# Crystals of four elements compared by volume per atom and density

The table lists the volume per atom and density of 8 crystals of four elements, calculated with PET-OMat-S in UPET. No calculation is needed for the mean atomic mass, which the formula fixes.

| crystal | mean atomic mass (u) | volume per atom (Å³) | density (g/cm³) |
|---|---|---|---|
| TiVMo2N4 (P-6m2) | 43.3 | 9.68 | 7.435 |
| HfNbMoN3 (Imm2) | 68.2 | 11.11 | 10.193 |
| Zn3Cd2SnO6 (P3m1) | 53.0 | 14.93 | 5.891 |
| Zr2TiTaSi4 (Pm) | 65.5 | 16.41 | 6.623 |
| Hf4PtSnC4 (P3m1) | 107.6 | 17.70 | 10.095 |
| Mg3SnTe2Se2 (Pmmm) | 75.6 | 25.73 | 4.880 |
| Sn2Pb3Te3Se2 (I4mm) | 140.0 | 32.62 | 7.127 |
| Cs2HgPbBr6 (P4/mmm) | 115.3 | 40.06 | 4.780 |

Of all entries, Cs2HgPbBr6 has the largest volume per atom, at 40.06 Å³, and TiVMo2N4 the smallest, at 9.68 Å³. As the mean atomic mass rises, the volume per atom mostly rises too, though not in every case. Compare HfNbMoN3 and Zn3Cd2SnO6: HfNbMoN3 has the higher mean atomic mass, 68.2 u against 53.0 u, yet its volume per atom of 11.11 Å³ is smaller than the 14.93 Å³ found for Zn3Cd2SnO6.

Calculations of this kind do not show whether all of these crystals can be made, and some exist only on paper.